# Films with (10-10) faces, density of states near the Fermi level, mean nearest-neighbour distance and work function

This table holds calculated density of states near the Fermi level, mean nearest-neighbour distance and work function for 15 films with (10-10) faces. The method was PBEsol, and the program was the unnamed code.

| crystal | crystal structure | film | DOS within 0.2 eV of the Fermi level (states/eV per atom) | mean nearest-neighbour distance (Å) | work function (eV) |
|---|---|---|---|---|---|
| Ti4GaAg(10-10) | – | 8 Å, Ag at the surface | 1.452 | 2.5632 | 3.7 |
| Pt2TeSe(10-10) | – | 7 Å, Se at the surface | 0.642 | 2.6959 | 5.2 |
| ZrMn2(10-10) | P6_3/mmc | 8.4 Å | 1.247 | 2.5456 | 3.6 |
| Cu3Ge(10-10) | P6_3/mmc | 13.6 Å | 0.339 | 2.5258 | 4.7 |
| Lu4Zn2CuIr(10-10) | R-3m | 4.1 Å | 0.840 | 2.7152 | 3.2 |
| Cr2N(10-10) | P-31m | 12.3 Å | 0.955 | 1.8806 | 4.4 |
| VMoN2(10-10) | P-3m1 | 9.6 Å | 0.500 | 2.0219 | 4.4 |
| Ru(10-10) | hcp | 7.0 Å | 1.402 | 2.5962 | 4.9 |
| CuAuSnSb(10-10) | – | 7 Å, Sb at the surface | 0.419 | 2.6149 | 4.9 |
| Hf2AlN(10-10) | P6_3/mmc | 13.7 Å | 0.541 | 2.3663 | 3.9 |
| NbS(10-10) | NiAs type | 16.9 Å | 0.677 | 2.4487 | 4.2 |
| Y2CO(10-10) | R-3m | 5.0 Å | 0.379 | 2.2180 | 3.4 |
| W2Mo(10-10) | CdI2 type | 15.4 Å | 0.594 | 2.6355 | 4.4 |
| Ta2AlC(10-10) | P6_3/mmc | 10.6 Å | 0.475 | 2.2968 | 4.2 |
| Mo3P2C(10-10) | R32 | 6.2 Å | 0.664 | 2.2046 | 4.4 |

The table shows no clear tendency connecting mean nearest-neighbour distance with density of states near the Fermi level. The mean nearest-neighbour distance hardly separates Ru(10-10) (2.5962 Å) from CuAuSnSb(10-10) (2.6149 Å). Their densities of states near the Fermi level, 1.402 states/eV per atom and 0.419 states/eV per atom, are clearly apart.